A table of computed density of states near the Fermi level, mean nearest-neighbour distance and elastic constant C12 for crystals of two elements

We report the density of states near the Fermi level, mean nearest-neighbour distance and elastic constant C12 of 12 crystals of two elements. All values were computed with r2SCAN in the unnamed code.

| crystal | structure | DOS within 0.2 eV of the Fermi level (states/eV per atom) | mean nearest-neighbour distance (Å) | C12 (GPa) |
|---|---|---|---|---|
| PtIr3 | Cu3Au type | 1.2 | 2.7344 | 252.25 |
| V7Mn | I4/mmm | 1.4 | 2.5349 | 232.59 |
| PdPt3 | Cu3Au type | 1.7 | 2.7776 | 223.97 |
| Nb3W5 | R32 | 0.7 | 2.6353 | 193.56 |
| V7Co | I4/mmm | 0.9 | 2.5313 | 192.50 |
| Au7W | Im-3m | 1.1 | 2.8216 | 172.77 |
| Nb3Ir | Pm-3n | 0.6 | 2.6513 | 128.22 |
| Ni8W | I4/mmm | 1.2 | 2.4797 | 114.96 |
| AlRu | NiAs type | 0.5 | 2.5505 | 113.04 |
| LaAg | CsCl type | 0.8 | 3.3049 | 49.06 |
| LaB6 | Pm-3m | 0.1 | 1.8599 | 23.47 |
| YTe | rock salt | 0.6 | 3.0828 | 17.20 |

Crystals with a higher density of states near the Fermi level tend to have a higher elastic constant C12. The trend is not strict. Ni8W and Nb3W5 form an exception. Ni8W leads in density of states near the Fermi level, with 1.2 states/eV per atom against 0.7 states/eV per atom. Its elastic constant C12 is lower nonetheless, with 114.96 GPa against 193.56 GPa. LaAg and Nb3Ir form one more exception. The higher density of states near the Fermi level belongs to LaAg (0.8 states/eV per atom, compared with 0.6 states/eV per atom for Nb3Ir). The elastic constant C12 of LaAg, at 49.06 GPa, is lower than the 128.22 GPa found for Nb3Ir. Among these crystals, the elastic constant C12 is highest for PtIr3 (252.25 GPa). It is lowest for YTe (17.20 GPa).